Scandium-doped crystals that contain oxygen and their calculated distance to the site's neighbours and change in volume per atom

This table covers 17 scandium-doped crystals that contain oxygen. For each crystal it gives the distance to the site's neighbours and change in volume per atom. The values come from calculations with PET-OMat-S, run in UPET 0.3.1.

| crystal | crystal structure | defect | mean distance to neighbours (Å) | change in volume (%) |
|---|---|---|---|---|
| MgAlInO4 | R3m | Sc-doped, cell of 28 atoms | 2.013 | 2.749 |
| ZrHf2TiO8 | I-4 | Sc-doped, cell of 24 atoms | 2.065 | 0.451 |
| CrO2 | P4_2/mnm | Sc-doped, cell of 24 atoms | 2.066 | 2.807 |
| SrTiO3 | I4/mcm | Sc-doped, cell of 40 atoms | 2.075 | 1.635 |
| TiGeO4 | P-42_1m | Sc-doped, cell of 24 atoms | 2.080 | 2.294 |
| TiO2 | I4_1/amd | Sc-doped, cell of 30 atoms | 2.081 | 2.005 |
| Ba2SrTi3O9 | Amm2 | Sc-doped, cell of 30 atoms | 2.116 | 0.858 |
| SrHfO3 | Pnma | Sc-doped, cell of 40 atoms | 2.122 | 0.118 |
| MgO2 | R-3m | Sc-doped, cell of 24 atoms | 2.131 | 2.130 |
| BaTiO3 | P4mm | Sc-doped, cell of 40 atoms | 2.137 | 0.655 |
| Ba2ZrHfO6 | P4/mmm | Sc-doped, cell of 40 atoms | 2.138 | 0.115 |
| Ba2ZrO4 | I4/mmm | Sc-doped, cell of 35 atoms | 2.142 | −0.385 |
| Sr3V2O8 | R-3m | Sc-doped, cell of 52 atoms | 2.223 | −1.478 |
| HfSi2SnO8 | I-4m2 | Sc-doped, cell of 48 atoms | 2.240 | 0.366 |
| HfGeO4 | I4_1/a | Sc-doped, cell of 24 atoms | 2.242 | 0.686 |
| Lu2O3 | P-3m1 | Sc-doped, −1.5% biaxial strain in the (0001) plane, cell of 30 atoms | 2.293 | −0.422 |
| SrWO4 | I4_1/a | Sc-doped, cell of 24 atoms | 2.381 | −11.068 |

No crystal in the table has a distance to the site's neighbours above that of Sc-doped SrWO4, which is 2.381 Å. None has a distance to the site's neighbours below that of Sc-doped MgAlInO4, which is 2.013 Å. As a rule, a larger distance to the site's neighbours goes with a smaller change in volume per atom in this table. Sc-doped MgO2 and Sc-doped ZrHf2TiO8 go against this tendency. The distance to the site's neighbours of Sc-doped MgO2 is larger, at 2.131 Å against 2.065 Å. Yet its change in volume per atom is larger, at 2.130 % against 0.451 %. Of the crystals in the table, 6 contain titanium. For these, the distance to the site's neighbours averages 2.092 Å. For the rest, it averages 2.181 Å.